With MACE-MPA-0 in MACE, the substitution energy, distance to the site's neighbours and change in volume per atom were calculated for 8 point defects in crystals that contain nickel. The results are listed in the table.

```
crystal    crystal structure                                                                defect  substitution energy (eV)  mean distance to neighbours (Å)  change in volume (%)
In2Ni3Se2               R-3m                                             S-doped, cell of 28 atoms                    -0.333                             2.17                 -0.79
CoNi3Si8               Pm-3m                                            Mn-doped, cell of 24 atoms                     0.360                             2.34                  0.05
FeNi                    Cmmm                                            Cr-doped, cell of 36 atoms                     0.265                             2.52                 -0.12
FeNi3                 I4/mmm                                            Pt-doped, cell of 32 atoms                    -0.234                             2.57                  1.62
Fe3Ni                  Fm-3m                                            Ag-doped, cell of 32 atoms                     1.621                             2.58                  1.85
Fe3Ni13                P-6m2                                            Au-doped, cell of 48 atoms                     0.665                             2.59                  1.46
Al5Ni2              P6_3/mmc                                            Ag-doped, cell of 28 atoms                     2.737                             2.60                  3.82
AlNi                    R-3m  Pt-doped, +1.6% biaxial strain in the (0001) plane, cell of 32 atoms                    -0.947                             2.69                  0.81
```

Crystals with a larger change in volume per atom mostly have a higher substitution energy as well. This is a tendency, not a strict rule. Pt-doped FeNi3 is an exception. Its change in volume per atom is larger than that of Mn-doped CoNi3Si8 (1.62 % against 0.05 %). Yet its substitution energy, -0.234 eV, is lower than that of Mn-doped CoNi3Si8, 0.360 eV. A further exception is given by Pt-doped AlNi and Cr-doped FeNi. The change in volume per atom of Pt-doped AlNi is larger, 0.81 % compared with -0.12 %. Its substitution energy, however, is lower: -0.947 eV for Pt-doped AlNi, 0.265 eV for Cr-doped FeNi. Only neutral defects are treated here. Their energies assume that atoms are exchanged with the pure elements.